For 8 point defects in crystals that contain cadmium, the distance to the site's neighbours and change in volume per atom were calculated with PBE using VASP. The results are given below.

```
crystal	crystal structure	defect	mean distance to neighbours (Å)	change in volume (%)
Mg2ZnCd3Te6	C222	Bi-doped, cell of 24 atoms	3.114	2.533
Be4CdAu3	R3	25% Zn	2.905	8.352
In2CdS4	spinel	Se-doped, cell of 28 atoms	2.722	0.950
CdSiAs2	I-42d	In-doped, cell of 32 atoms	2.710	1.133
MgCdTe2	R3m	Al-doped, cell of 28 atoms	2.706	-0.174
Mg2BeCd2Te5	R3m	6.67% As	2.611	-1.762
CsYCdSe3	Cmcm	25% Al	2.418	-0.012
CdHgSeS	R3m	25% Cu	2.402	-5.032
```

Where the change in volume per atom is larger, the distance to the site's neighbours is usually larger as well. The tendency does not hold for Be4CdAu3 with 25% Zn and Bi-doped Mg2ZnCd3Te6. The change in volume per atom of Be4CdAu3 with 25% Zn is larger, 8.352 % against 2.533 %, but its distance to the site's neighbours, 2.905 Å, is smaller than that of Bi-doped Mg2ZnCd3Te6, 3.114 Å. The distance to the site's neighbours ranges from 2.402 Å for CdHgSeS with 25% Cu to 3.114 Å for Bi-doped Mg2ZnCd3Te6.